Calculated values of density and mean nearest-neighbour distance, crystals that contain gallium

Values of density and mean nearest-neighbour distance were calculated for 18 crystals that contain gallium using MACE-MPA-0 in MACE and are tabulated here.

```
crystal	structure	density (g/cm³)	mean nearest-neighbour distance (Å)
LaGa2Rh3	P6/mmm	9.1	2.65
GaNi2	P6_3/mmc	8.7	2.40
LuGa5Co	P4/mmm	8.2	2.60
GaFe3C	Pm-3m	7.7	2.05
AlGaNi2	P4/mmm	7.3	2.51
GaAuSe2	R3m	6.4	2.50
Ga4InBN6	P3m1	6.0	1.87
GaInCu2Te4	I-4	5.7	2.64
GaInAg2TeSe3	P1	5.5	2.57
GaInSb2	Pmn2_1	5.4	2.73
GaInAs2	Aem2	5.2	2.54
AlGaIn2Sb4	P-4m2	5.1	2.74
GaSe	I4/mcm	5.1	2.64
YSc3GaN5	I4mm	5.0	2.16
GaInP2	Cm	4.3	2.44
AlGaB2O6	R32	4.1	1.51
Al5GaAs3N3	P3m1	4.1	2.08
Mg5Ga2In	C222	3.6	3.05
```

LaGa2Rh3 shows the highest density in the table (9.1 g/cm³). The lowest density belongs to Mg5Ga2In (3.6 g/cm³). Knowing the mean nearest-neighbour distance of a crystal here says little about its density. Crystals that contain indium, 8 in total, average 5.1 g/cm³ in density, compared with 6.6 g/cm³ for the remaining ones.

Whether each of these crystals can actually be made is not shown by such calculations, and some exist only on paper.